## Isotopically pure lattice thermal conductivity at 300 K and elastic constant C12 for crystals of two elements: calculated values

The table below lists isotopically pure lattice thermal conductivity at 300 K and elastic constant C12 for 8 crystals of two elements, all calculated with r2SCAN in VASP 6.6.1.

| crystal | structure | lattice thermal conductivity at 300 K, single isotopes (W/(m K)) | C12 (GPa) |
|---|---|---|---|
| SiO2 | P3_221 | 7.1 | 8 |
| Si7Sn | I-42m | 46.4 | 57 |
| Si7C | I-42m | 102.4 | 74 |
| SiC | P6_3mc | 455.3 | 110 |
| GaN | zinc blende | 304.4 | 155 |
| ZnO | rock salt | 12.0 | 155 |
| SiO2 | rutile | 90.4 | 206 |
| HfO2 | P4_2/nmc | 4.1 | 252 |

The isotopically pure lattice thermal conductivity at 300 K and the elastic constant C12 appear to vary independently across this table. At one end of the elastic constant C12 range we find HfO2 with 252 GPa, and at the other end SiO2 (P3_221) with 8 GPa. If we split the table, the 5 crystals that contain silicon average 91 GPa in elastic constant C12, the remaining ones 187 GPa.